# Notes on volume per atom, band gap and lattice parameter b of crystals of space group Pc that contain oxygen

Below are the volume per atom, band gap and lattice parameter b for 13 crystals of space group Pc that contain oxygen. All values are my own calculations, done with r2SCAN in VASP.

| crystal | volume per atom (Å³) | band gap (eV) | b (Å) |
|---|---|---|---|
| ZnCdSiGeO6 | 9.32 | 2.938 | 5.117 |
| TiWO4 | 10.09 | 0.000 | 4.883 |
| HfWO4 | 10.92 | 0.000 | 5.043 |
| ZrWO4 | 11.11 | 0.000 | 5.054 |
| Sc3InO6 | 11.65 | 4.415 | 5.527 |
| MgZn3O4 | 11.85 | 1.852 | 5.622 |
| ScIn3O6 | 12.16 | 2.470 | 5.589 |
| LuTaO4 | 12.20 | 4.105 | 5.109 |
| Na2MgSiO4 | 12.53 | 4.597 | 5.482 |
| ZnAg2SiO4 | 13.01 | 1.009 | 5.465 |
| WMoO6 | 13.46 | 2.051 | 5.375 |
| ZnAg2SiSO3 | 14.57 | 1.250 | 5.185 |
| SiGeO4 | 15.41 | 5.054 | 7.051 |

Of all entries, SiGeO4 comes out with the largest lattice parameter b (7.051 Å). The smallest lattice parameter b is that of TiWO4, at 4.883 Å. On the whole, the lattice parameter b is larger where the band gap is larger. One pair that does not fit is LuTaO4 (band gap 4.105 eV, lattice parameter b 5.109 Å) and MgZn3O4 (band gap 1.852 eV, lattice parameter b 5.622 Å). The band gap of LuTaO4 is larger, and still its lattice parameter b is smaller. ZnCdSiGeO6 and ZnAg2SiO4 also go against the trend: ZnCdSiGeO6 has the larger band gap (2.938 eV against 1.009 eV), yet its lattice parameter b is smaller, 5.117 Å against 5.465 Å for ZnAg2SiO4. Down one group, with everything else fixed, the lattice parameter b goes up at some steps and down at others: TiWO4 4.883 Å, ZrWO4 5.054 Å, HfWO4 5.043 Å.